Listed here are 10 films with (10-10) faces and their surface energy and net spin moment per atom, each value calculated by VASP 6.6.1 with PBEsol.

| crystal | crystal structure | film | surface energy (J/m²) | net moment per atom (μB) |
|---|---|---|---|---|
| MnPdTe2(10-10) | P-3m1 | 7.1 Å | 0.5 | 0.94 |
| MnCrTe2(10-10) | P-3m1 | 14.2 Å | 0.6 | 1.83 |
| FePd(10-10) | R-3m | 6.2 Å | 2.0 | 1.64 |
| NiPt(10-10) | R-3m | 3.9 Å | 2.3 | 0.51 |
| Ni(10-10) | hcp | 6.4 Å | 2.4 | 0.67 |
| CoRh(10-10) | NiAs type | 9.0 Å | 2.4 | 1.15 |
| Co2Cu(10-10) | P-3m1 | 10.7 Å | 2.6 | 1.09 |
| Co(10-10) | hcp | 6.4 Å | 2.7 | 1.68 |
| FeCo(10-10) | R-3m | 3.6 Å | 2.7 | 2.25 |
| Co3IrRu2(10-10) | P-3m1 | 6.8 Å | 2.9 | 0.83 |

- The highest surface energy belongs to Co3IrRu2(10-10) (2.9 J/m²), the lowest surface energy to MnPdTe2(10-10) (0.5 J/m²).
- No clear relation between surface energy and net spin moment per atom shows in this table.
- The 5 crystals that contain cobalt have a mean surface energy of 2.7 J/m², the rest 1.6 J/m².